### Computed ionisation energy and band gap of selected films with (11-20) faces

The table lists the ionisation energy and band gap of 8 films with (11-20) faces. All values were calculated with LDA in SIESTA 5.4.2. The calculations used structures relaxed earlier with r2SCAN.

\begin{tabular}{lrrrr}
\hline
crystal & crystal structure & film & ionisation energy (eV) & band gap (eV) \\
\hline
Al2PN(11-20) & P3m1 & 3.5 Å & 5.770 & 2.68 \\
GaP(11-20) & wurtzite & 3.8 Å & 5.768 & 1.88 \\
ZnCdTe2(11-20) & P3m1 & 13.3 Å & 5.438 & 1.45 \\
Al3GaInP5(11-20) & R3m & 7.8 Å & 5.559 & 1.31 \\
Si(11-20) & R-3 & 7.0 Å, H-capped & 4.933 & 1.23 \\
GeSnSeS(11-20) & R3m & 4.0 Å & 4.920 & 1.10 \\
In2SbAs(11-20) & P3m1 & 6.7 Å & 5.124 & 0.73 \\
Zr2HfS6(11-20) & P-3m1 & 9.4 Å & 5.240 & 0.15 \\
\hline
\end{tabular}

Crystals with a higher ionisation energy mostly have a larger band gap as well. Zr2HfS6(11-20) and Si(11-20) go against this tendency. Zr2HfS6(11-20) has the higher ionisation energy, 5.240 eV against 4.933 eV. Yet its band gap is smaller, 0.15 eV against 1.23 eV. The 3 crystals that contain phosphorus have a mean band gap of 1.96 eV. The others have a mean of 0.93 eV.